Crystals that contain nitrogen: cohesive energies

Below are 12 crystals that contain nitrogen with their cohesive energies. The values come from calculations with r2SCAN, run in VASP 6.6.1. The column for mean atomic mass follows directly from each formula.

```
crystal,cohesive energy (eV/atom),mean atomic mass (u)
AgPN2 (I-42d),4.1,41.7
AgCSN (R3m),4.3,41.5
Mg2PN3 (Cmc2_1),4.6,20.3
Ba2SiGeN4 (I-4),4.9,53.9
Ca2SiGeN4 (I-4),5.1,29.6
GaAlN2 (Pmc2_1),5.1,31.2
MgCN2 (R-3m),5.5,16.1
SiCN2 (Pmn2_1),5.5,17.0
SiC3N4 (Pm),5.5,15.0
Si3CN4 (Pm),5.5,19.0
SiN (Pnnm),5.7,21.0
CN (Pnnm),5.8,13.0
```

Crystals with a higher mean atomic mass mostly have a lower cohesive energy. GaAlN2 is an exception. Its mean atomic mass is higher than that of Mg2PN3 (31.2 u against 20.3 u). But its cohesive energy is higher: 5.1 eV/atom against 4.6 eV/atom.